The table lists the ionisation energy, electron affinity and mean nearest-neighbour distance of 16 films that contain sulfur, calculated with r2SCAN in the unnamed code.

| crystal | crystal structure | film | ionisation energy (eV) | electron affinity (eV) | mean nearest-neighbour distance (Å) |
|---|---|---|---|---|---|
| PtS2(111) | Pa-3 | 10.1 Å | 6.2 | 6.1 | 2.39 |
| La5Bi5S2O18(001) | – | 10 Å, S at the surface | 6.1 | 5.4 | 2.16 |
| CdAg2SiS4(100) | I-42m | 11.0 Å | 6.3 | 4.9 | 2.25 |
| Mg2AlAgS4(100) | I-42m | 14.2 Å | 6.5 | 4.5 | 2.31 |
| Cd2SeS(110) | P4/mmm | 5.5 Å | 5.5 | 4.4 | 2.68 |
| SnSb2Te2S2(10-11) | R-3m | 10.6 Å | 4.4 | 4.4 | 2.70 |
| MgCd5SeS5(10-10) | P31m | 18.6 Å | 6.3 | 4.2 | 2.50 |
| AgGaS2(110) | – | 8 Å, S at the surface | 6.2 | 4.1 | 2.30 |
| Sn2SeS(11-20) | R-3m | 8.4 Å | 4.7 | 3.6 | 2.67 |
| Pb7Se2S5(100) | C2/m | 8.2 Å | 4.9 | 3.5 | 2.74 |
| InCdSbS(11-20) | R3m | 4.4 Å | 5.6 | 3.3 | 2.56 |
| Bi2SO2(100) | Pnnm | 7.6 Å | 5.1 | 3.1 | 2.27 |
| Sr2ZnCu2S2O2(100) | I4/mmm | 7.9 Å | 4.2 | 3.1 | 2.23 |
| Mg2SnS3(10-10) | P-3m1 | 9.8 Å | 4.3 | 3.0 | 2.48 |
| Mg4Se3S(11-20) | P-6m2 | 11.1 Å | 5.6 | 2.7 | 2.53 |
| Ba2SrS3(100) | Immm | 11.0 Å | 3.9 | 1.8 | 3.02 |

In most cases, the electron affinity is larger where the ionisation energy is higher. InCdSbS(11-20) and SnSb2Te2S2(10-11) depart from this tendency. InCdSbS(11-20) has the higher ionisation energy (5.6 eV against 4.4 eV), yet its electron affinity (3.3 eV) is smaller than that of SnSb2Te2S2(10-11) (4.4 eV). The electron affinity of PtS2(111), 6.1 eV, is the largest electron affinity in the set. At the other end lies Ba2SrS3(100), with 1.8 eV.